**Mean nearest-neighbour distance and surface energy of films with (101) faces that contain oxygen**

Using MACE 0.3.16 with MACE-MPA-0, I calculated the mean nearest-neighbour distance and surface energy of 7 films with (101) faces that contain oxygen, as listed below.

<table>
<tr><th>crystal</th><th>crystal structure</th><th>film</th><th>mean nearest-neighbour distance (Å)</th><th>surface energy (J/m²)</th></tr>
<tr><td>Bi2TeO2(101)</td><td>I4/mmm</td><td>7.7 Å</td><td>2.386</td><td>0.4</td></tr>
<tr><td>CaWO4(101)</td><td>I4_1/a</td><td>4.7 Å</td><td>1.893</td><td>0.5</td></tr>
<tr><td>Gd2SeO2(101)</td><td>I4/mmm</td><td>3.6 Å</td><td>2.319</td><td>0.8</td></tr>
<tr><td>Sr3Al2O6(101)</td><td>I4/mmm</td><td>7.4 Å</td><td>2.034</td><td>0.8</td></tr>
<tr><td>HfO2(101)</td><td>P4_2/nmc</td><td>11.9 Å</td><td>2.074</td><td>1.0</td></tr>
<tr><td>GeO2(101)</td><td>rutile</td><td>7.3 Å</td><td>1.808</td><td>1.4</td></tr>
<tr><td>SiO2(101)</td><td>rutile</td><td>9.0 Å</td><td>1.694</td><td>1.7</td></tr>
</table>

Bi2TeO2(101) had the largest mean nearest-neighbour distance in the table (2.386 Å), and SiO2(101) had the smallest mean nearest-neighbour distance (1.694 Å). Crystals with a higher surface energy mostly had a smaller mean nearest-neighbour distance. This did not hold for HfO2(101) compared with CaWO4(101). With a higher surface energy of 1.0 J/m² against 0.5 J/m², HfO2(101) still had a larger mean nearest-neighbour distance, 2.074 Å against 1.893 Å.